# Results: minimum direct gaps of crystals that contain zinc

This page collects the minimum direct gaps of 10 crystals that contain zinc, as calculated with rSCAN in VASP 6.6.1. Before these calculations, all structures had been relaxed using r2SCAN. The column for mean atomic mass is derived from the formula alone and is not a calculated result.

| crystal | mean atomic mass (u) | minimum direct gap (eV) |
|---|---|---|
| Zn2Ge2Sb3P (C2) | 84.0 | 0.4 |
| Zn3CdTe2S2 (Cmm2) | 78.5 | 1.1 |
| ZnGeAs2 (I-42d) | 72.0 | 0.6 |
| Mg5Zn2Se7 (Immm) | 57.5 | 1.0 |
| ZnGeP2 (I-42d) | 50.0 | 1.6 |
| NaZnP (P4/nmm) | 39.8 | 1.2 |
| ZnCdGe4O10 (Amm2) | 39.3 | 2.5 |
| Mg3Zn2CdO6 (Pm) | 34.3 | 1.7 |
| MgZnO2 (Cmmm) | 30.4 | 2.6 |
| MgZnSi2O6 (Cm) | 24.2 | 2.4 |

Broadly speaking, crystals whose minimum direct gap is larger mostly have a lower mean atomic mass. Comparing Zn3CdTe2S2 and ZnGeAs2 shows an exception. The minimum direct gap is larger for Zn3CdTe2S2 (1.1 eV) than for ZnGeAs2 (0.6 eV). The mean atomic mass, however, is higher for Zn3CdTe2S2 (78.5 u) than for ZnGeAs2 (72.0 u). Averaged over the 4 entries that contain oxygen, the minimum direct gap comes to 2.3 eV, against 1.0 eV for the remaining crystals.